# Calculated substitution energy and distance to the site's neighbours, lead-doped crystals

Calculated values of substitution energy and distance to the site's neighbours for 17 lead-doped crystals are given below. All runs used PBE in VASP.

```
crystal    crystal structure                                                             defect  substitution energy (eV)  mean distance to neighbours (Å)
GeSb4Te4               P-3m1                                         Pb-doped, cell of 36 atoms                     -0.70                            3.204
PdPt                    R-3m                                         Pb-doped, cell of 32 atoms                     -0.19                            2.845
CsAl3                  I-4m2                                         Pb-doped, cell of 24 atoms                      0.15                            2.828
PdSbS                  P2_13                                         Pb-doped, cell of 24 atoms                      0.19                            2.745
Mg2Cd                   Cmcm                                         Pb-doped, cell of 36 atoms                      0.34                            3.237
LaSbTe                P4/nmm                                         Pb-doped, cell of 24 atoms                      0.71                            3.349
GaIn3As4                 R3m                                         Pb-doped, cell of 32 atoms                      0.94                            2.813
Na3Sb               P6_3/mmc                                         Pb-doped, cell of 24 atoms                      1.08                            3.469
GaIn2As2P               P3m1                                         Pb-doped, cell of 24 atoms                      1.12                            2.735
RuSbAs                Pmn2_1  Pb-doped, −1% biaxial strain in the (010) plane, cell of 24 atoms                      1.81                            2.732
GaP              zinc blende                                         Pb-doped, cell of 32 atoms                      2.33                            2.677
Al3GaInN5                R3m                                         Pb-doped, cell of 40 atoms                      2.40                            2.243
Ba2TiSnO6              Fm-3m                                         Pb-doped, cell of 40 atoms                      2.70                            2.169
Ba2ZrTiO6              Fm-3m                                         Pb-doped, cell of 40 atoms                      4.04                            2.909
TaNbWP3                 P3m1                                         Pb-doped, cell of 24 atoms                      5.72                            2.721
TiFeO3                   R3c                                         Pb-doped, cell of 40 atoms                      5.90                            2.418
Y3Sc2AlN6               P3m1                                         Pb-doped, cell of 36 atoms                      6.63                            2.461
```

A higher substitution energy tended to go with a smaller distance to the site's neighbours in this table. Pb-doped Na3Sb and Pb-doped PdPt were one exception. Although Pb-doped Na3Sb had the higher substitution energy (1.08 eV, against -0.19 eV for Pb-doped PdPt), its distance to the site's neighbours of 3.469 Å was larger than the 2.845 Å of Pb-doped PdPt.

The comparison of Pb-doped Ba2ZrTiO6 with Pb-doped GaIn2As2P likewise gave an exception. With 4.04 eV, Pb-doped Ba2ZrTiO6 had the higher substitution energy (1.12 eV for Pb-doped GaIn2As2P), but its distance to the site's neighbours (2.909 Å) was larger than that of Pb-doped GaIn2As2P (2.735 Å). Of the crystals in the table, Pb-doped Y3Sc2AlN6 had the highest substitution energy (6.63 eV) and Pb-doped GeSb4Te4 the lowest substitution energy (-0.70 eV). Mean substitution energy: 4.21 eV for the 3 crystals that contain oxygen, 1.61 eV for the others. The defects were neutral. Their energies were taken with atoms exchanged with the pure elements.